Here we collect the mean nearest-neighbour distance and band gap of 10 crystals of space group I-42m. The values come from calculations with PBEsol, run in VASP. The formula alone gives the mean atomic mass. No calculation is needed for it.

```
crystal	mean atomic mass (u)	mean nearest-neighbour distance (Å)	band gap (eV)
NaLaHf2O6	61.49	2.155	4.0
Rb2KVO8	32.41	1.815	1.1
CsLaSn2O6	60.52	2.208	1.0
MgGa2SiAs4	61.44	2.416	0.7
ZrHf2TiS8	62.71	2.421	0.6
Si7Ge	33.65	2.358	0.4
GaInTl2Se4	113.65	2.683	0.4
Cu2HgPbTe4	130.66	2.631	0.0
LiZr4CuSb6	97.16	2.861	0.0
Hg4TeS3	128.27	2.584	0.0
```

We can split the table in two. The 3 crystals that contain oxygen average 2.0 eV in band gap. The others average 0.3 eV. Crystals with a larger band gap mostly have a smaller mean nearest-neighbour distance. An exception is GaInTl2Se4. Its band gap of 0.4 eV is larger than the 0.0 eV of Hg4TeS3. Its mean nearest-neighbour distance of 2.683 Å is larger than the 2.584 Å of Hg4TeS3. Measured band gaps are usually larger than those from PBEsol.